# Calculated lattice parameter c and formation energy for crystals of the NiAs type

Here are lattice parameter c and formation energy for 13 crystals of the NiAs type. None of these are measured. They were calculated with LDA in Quantum ESPRESSO.

| crystal | c (Å) | formation energy (eV/atom) |
|---|---|---|
| BN | 3.9828 | 0.134 |
| GaP | 6.0162 | -0.020 |
| MgS | 6.0651 | -1.571 |
| ZnTe | 6.5393 | -0.125 |
| NiS | 5.0151 | -0.480 |
| CrP | 5.9050 | -0.628 |
| AlSb | 6.4455 | -0.008 |
| TaC | 5.4891 | -0.300 |
| ZrN | 5.4067 | -2.146 |
| FeAs | 4.8640 | -0.237 |
| FeSb | 4.9210 | -0.054 |
| MoP | 6.3672 | -0.725 |
| RhAs | 5.4031 | -0.398 |

- Knowing the lattice parameter c of a crystal here does not help to guess its formation energy.
- Compare ZrN and RhAs. The lattice parameter c is almost equal (5.4067 Å, 5.4031 Å). The formation energy is not (-2.146 eV/atom, -0.398 eV/atom).
- ZnTe has the largest lattice parameter c, at 6.5393 Å. BN has the smallest, at 3.9828 Å.
- Consider the 3 crystals that contain phosphorus. On average their lattice parameter c is 6.0961 Å. The remaining crystals average 5.4132 Å.